## Crystals of space group P-3m1: bulk modulus, maximum zone-centre phonon frequency without LO shift and shear modulus

For 15 crystals of space group P-3m1, bulk modulus, maximum zone-centre phonon frequency without LO shift and shear modulus were calculated with PET-OMat-S, using UPET. The results are collected below. Unlike the other values, the mean atomic mass comes directly from the formula.

```
crystal   bulk modulus (GPa)  max. phonon at Γ, no LO shift (cm⁻¹)  shear modulus (GPa)  mean atomic mass (u)
AuRhSn2                90.44                                 191.4                   35                134.32
ScMn2Sb2               37.20                                 208.3                   16                 79.67
CuPtSn2                98.16                                 217.4                   23                124.01
CaMg2Bi2               34.52                                 223.7                   20                101.33
NiPdSn2               106.77                                 228.9                   35                100.63
NiPd                  176.21                                 265.8                   51                 82.56
Co6Ir                 182.18                                 281.9                  102                 77.97
Fe2Ni9Pt              184.29                                 282.9                   90                 69.58
Co6Cu                 164.91                                 294.0                   83                 59.59
Al2CuRu3              203.12                                 333.9                   89                 70.12
YTi2Si2                79.15                                 335.8                   29                 48.16
Ni2RuSi6              152.00                                 365.3                   31                 43.00
Zr2TaN3               266.05                                 516.0                  115                 67.57
W3Mo5N8               360.57                                 617.3                  205                 71.46
Ta2VC3                297.70                                 629.6                  188                 74.81
```

Most crystals with a higher shear modulus also have a higher bulk modulus, with some exceptions. Compare Co6Ir and Al2CuRu3. With 102 GPa, the shear modulus of Co6Ir is higher than the 89 GPa of Al2CuRu3, yet its bulk modulus, 182.18 GPa, is lower than 203.12 GPa. W3Mo5N8 has the highest shear modulus in the table (205 GPa), and ScMn2Sb2 has the lowest shear modulus (16 GPa).